Band gap and density for a set of crystals that contain selenium

For 8 crystals that contain selenium, we calculated the band gap and density with r2SCAN in VASP, and the results are collected in the table below. From the formula alone, the mean atomic mass is fixed, so it is not a computed result.

```
crystal      structure  band gap (eV)  mean atomic mass (u)  density (g/cm³)
NaSeCN             R3m           3.57                 31.99            2.470
SiSeS           P4/mbm           0.00                 46.37            3.910
Mg3ZnSe3S           Cm           2.82                 50.91            3.464
NaCu4Se3S         P3m1           0.00                 60.68            5.381
TiSe2           rutile           0.00                 68.60            5.002
Mg3HgTe2Se2       Pmmm           0.00                 85.83            5.845
Cd4Te2SeS         C2/m           0.00                101.98            6.791
Cd3TeSe2          P2/m           0.00                103.80            6.911
```

At 6.911 g/cm³, the density of Cd3TeSe2 is the highest in the table. That of NaSeCN, 2.470 g/cm³, is the lowest. With few exceptions, the mean atomic mass is higher where the density is higher.

Exceptions do occur. SiSeS has a higher density than Mg3ZnSe3S (3.910 g/cm³ against 3.464 g/cm³), yet its mean atomic mass is lower (46.37 u against 50.91 u). The lower density of Mg3ZnSe3S compared with SiSeS, despite its heavier atoms, follows from its volume per atom of 24.402 Å³ against 19.692 Å³. As density equals mean atomic mass divided by volume per atom, the larger volume accounts for the difference.

Whether each of these crystals can actually be made is not established by such calculations. Some are known only on paper.